**Values of band gaps for crystals of space group P6_3mc that contain selenium**

Below are 8 crystals of space group P6_3mc that contain selenium with their band gaps. The values come from calculations with LDA, run in FLEUR. The structures were not relaxed with the method used here. They were relaxed with PBE+D3(BJ) first. The mean atomic mass was not calculated with the other values. It is taken from the formula.

| crystal | band gap (eV) | mean atomic mass (u) |
|---|---|---|
| ReSeS | 0.000 | 99 |
| VSeS | 0.000 | 54 |
| NbSeS | 0.000 | 68 |
| GeSeS | 0.000 | 61 |
| MoSeS | 0.613 | 69 |
| MoTeSe | 0.525 | 101 |
| WTeSe | 0.665 | 130 |
| GaInSe2 | 0.198 | 86 |

- Crystals that contain sulfur, 5 of them, have a mean band gap of 0.123 eV. The remaining ones have a mean of 0.463 eV.
- Most pairs of crystals follow one pattern. The one with the larger band gap also has the higher mean atomic mass.
- MoSeS and ReSeS go against this. The band gap of MoSeS is larger, 0.613 eV against 0.000 eV. Yet its mean atomic mass is lower, 69 u against 99 u.

Calculated with LDA, band gaps usually come out smaller than in measurement.